Maximum shift of a host atom and defect formation energy across copper interstitials

Below are maximum shift of a host atom and defect formation energy of 14 copper interstitials. None of the values is measured. They were computed in SevenNet with SevenNet-l3i5+D3(BJ).

| crystal | crystal structure | defect | max. shift of a host atom (Å) | defect formation energy (eV) |
|---|---|---|---|---|
| TeSe | P3_221 | Cu interstitial, cell of 25 atoms | 1.199 | 0.1 |
| Se | P3_121 | Cu interstitial, cell of 28 atoms | 0.480 | 0.4 |
| GaIn3Se4 | P3m1 | Cu interstitial, cell of 33 atoms | 0.278 | 0.8 |
| Cd5Te4S | R3m | Cu interstitial, cell of 31 atoms | 0.172 | 1.0 |
| SnSiO4 | C222_1 | Cu interstitial, cell of 25 atoms | 0.151 | 1.4 |
| Ta2O5 | Pbam | Cu interstitial, cell of 29 atoms | 0.154 | 1.6 |
| SiGeN2O | Cm | Cu interstitial, cell of 31 atoms | 0.159 | 1.8 |
| Si2GeN4 | P2_1/m | Cu interstitial, cell of 29 atoms | 0.158 | 2.0 |
| ScNbPb2O6 | Amm2 | Cu interstitial, cell of 31 atoms | 0.722 | 2.1 |
| Ge3N4 | P6_3/m | Cu interstitial, cell of 29 atoms | 0.415 | 2.1 |
| BiAsO4 | I4_1/a | Cu interstitial, cell of 25 atoms | 0.202 | 2.9 |
| Si4SnC5 | Cm | Cu interstitial, cell of 31 atoms | 0.219 | 3.1 |
| ZnSiN2 | R3m | Cu interstitial, cell of 29 atoms | 0.157 | 3.3 |
| YSc2In2N5 | R-3m | Cu interstitial, cell of 31 atoms | 0.581 | 3.8 |

- No crystal here exceeds the Cu interstitial in TeSe in maximum shift of a host atom, at 1.199 Å. None falls below the Cu interstitial in SnSiO4, at 0.151 Å.
- No clear trend links the maximum shift of a host atom to the defect formation energy here.
- The Cu interstitial in SiGeN2O and the Cu interstitial in ZnSiN2 match closely in maximum shift of a host atom (0.159 Å, 0.157 Å). They part clearly in defect formation energy (1.8 eV, 3.3 eV).

The defect energies are for neutral defects. Atoms are exchanged with the pure elements.